For 12 crystals that contain platinum, I give the mean nearest-neighbour distance and density below. These are calculated values, obtained with PBEsol as implemented in the unnamed code. The mean atomic mass needs no calculation. It is fixed by the formula.

```
crystal	mean nearest-neighbour distance (Å)	density (g/cm³)	mean atomic mass (u)
CaZn5CdPt5 (P3m1)	2.65	11.7	121
Cu3Pt2 (P-3m1)	2.46	13.1	116
TiAlPt2 (P4mm)	2.58	12.5	116
MnPtSn (half-Heusler)	2.65	10.7	123
Cd4CuPt (P4/mmm)	2.69	9.6	118
HfPt3 (P6_3/mmc)	2.80	20.0	191
YPtGe (half-Heusler)	2.76	9.2	119
CrPt4 (I4/m)	2.70	19.2	166
Co2Pt3Si10 (I4/mmm)	2.38	7.5	66
ErPt2Si2 (I4/mmm)	2.53	12.2	123
Na4PdPt (R-3m)	2.91	4.2	66
Eu2Al5GaPt2 (Amm2)	2.61	7.7	90
```

Of all entries, HfPt3 shows the highest density, 20.0 g/cm³. At the other end is Na4PdPt, with 4.2 g/cm³. On the whole, the density follows the mean atomic mass: a higher mean atomic mass mostly comes with a higher density.

MnPtSn and Cu3Pt2 do not fit the tendency. With 123 u against 116 u, MnPtSn has the higher mean atomic mass, while its density of 10.7 g/cm³ is lower than the 13.1 g/cm³ of Cu3Pt2. Why is MnPtSn less dense than Cu3Pt2 when its atoms are heavier? Its volume per atom is 19.09 Å³, against 14.78 Å³ for Cu3Pt2, and that larger volume is enough to outweigh the higher mass.